### Computed longitudinal speed of sound and transverse speed of sound for crystals that contain gallium

This table collects PBEsol results for the longitudinal speed of sound and transverse speed of sound of 17 crystals that contain gallium. I performed the calculations with the unnamed plane-wave code. Note on the mass column: these values follow from the formulas and were not computed.

```json
[
  {"crystal": "Sc4GaN5", "structure": "C2/m", "longitudinal speed of sound (km/s)": 9.023, "transverse speed of sound (km/s)": 5.34, "mean atomic mass (u)": 31.96},
  {"crystal": "Al3GaP4", "structure": "Pm", "longitudinal speed of sound (km/s)": 7.261, "transverse speed of sound (km/s)": 4.05, "mean atomic mass (u)": 34.32},
  {"crystal": "Sc3ZnGaCdO8", "structure": "R3m", "longitudinal speed of sound (km/s)": 6.891, "transverse speed of sound (km/s)": 3.47, "mean atomic mass (u)": 36.46},
  {"crystal": "YScGa2O6", "structure": "R3", "longitudinal speed of sound (km/s)": 7.117, "transverse speed of sound (km/s)": 3.66, "mean atomic mass (u)": 36.93},
  {"crystal": "GaCu2BS4", "structure": "I-42m", "longitudinal speed of sound (km/s)": 6.197, "transverse speed of sound (km/s)": 3.27, "mean atomic mass (u)": 41.98},
  {"crystal": "Al2GaAg3S6", "structure": "P31m", "longitudinal speed of sound (km/s)": 5.110, "transverse speed of sound (km/s)": 2.59, "mean atomic mass (u)": 53.30},
  {"crystal": "Ga4Cu2P2SeS3", "structure": "C2", "longitudinal speed of sound (km/s)": 5.460, "transverse speed of sound (km/s)": 2.95, "mean atomic mass (u)": 53.59},
  {"crystal": "GaAl3As4", "structure": "P3m1", "longitudinal speed of sound (km/s)": 5.491, "transverse speed of sound (km/s)": 3.09, "mean atomic mass (u)": 56.29},
  {"crystal": "AlGa5As3P3", "structure": "Cm", "longitudinal speed of sound (km/s)": 5.577, "transverse speed of sound (km/s)": 3.23, "mean atomic mass (u)": 57.77},
  {"crystal": "Al2Ga2Sb2PN", "structure": "P2", "longitudinal speed of sound (km/s)": 4.658, "transverse speed of sound (km/s)": 2.18, "mean atomic mass (u)": 60.24},
  {"crystal": "LiGa2AgSe4", "structure": "I-4", "longitudinal speed of sound (km/s)": 3.782, "transverse speed of sound (km/s)": 1.90, "mean atomic mass (u)": 71.27},
  {"crystal": "GaIn3As2N2", "structure": "P-4m2", "longitudinal speed of sound (km/s)": 4.414, "transverse speed of sound (km/s)": 2.00, "mean atomic mass (u)": 74.01},
  {"crystal": "Al2Ga3Sb4As", "structure": "Imm2", "longitudinal speed of sound (km/s)": 4.431, "transverse speed of sound (km/s)": 2.53, "mean atomic mass (u)": 82.51},
  {"crystal": "Ga2SbAs", "structure": "P3m1", "longitudinal speed of sound (km/s)": 4.386, "transverse speed of sound (km/s)": 2.53, "mean atomic mass (u)": 84.03},
  {"crystal": "LaGa3Rh", "structure": "I4mm", "longitudinal speed of sound (km/s)": 4.190, "transverse speed of sound (km/s)": 1.99, "mean atomic mass (u)": 90.20},
  {"crystal": "GaInAg2Te4", "structure": "I-4", "longitudinal speed of sound (km/s)": 3.368, "transverse speed of sound (km/s)": 1.64, "mean atomic mass (u)": 113.84},
  {"crystal": "GaIn6Sb7", "structure": "R3m", "longitudinal speed of sound (km/s)": 3.572, "transverse speed of sound (km/s)": 1.94, "mean atomic mass (u)": 115.07}
]
```

Of all entries, Sc4GaN5 has the highest transverse speed of sound (5.34 km/s) and GaInAg2Te4 the lowest (1.64 km/s). I observe a tendency for the longitudinal speed of sound to increase along with the transverse speed of sound, with some exceptions. An exception is found for Ga2SbAs and Al2Ga2Sb2PN: the transverse speed of sound of Ga2SbAs is higher (2.53 km/s against 2.18 km/s), yet its longitudinal speed of sound is lower (4.386 km/s against 4.658 km/s). The 3 crystals that contain scandium have a mean transverse speed of sound of 4.16 km/s, against 2.56 km/s for the rest. Some of these crystals exist only on paper, and calculations like mine do not show whether all of them can be made.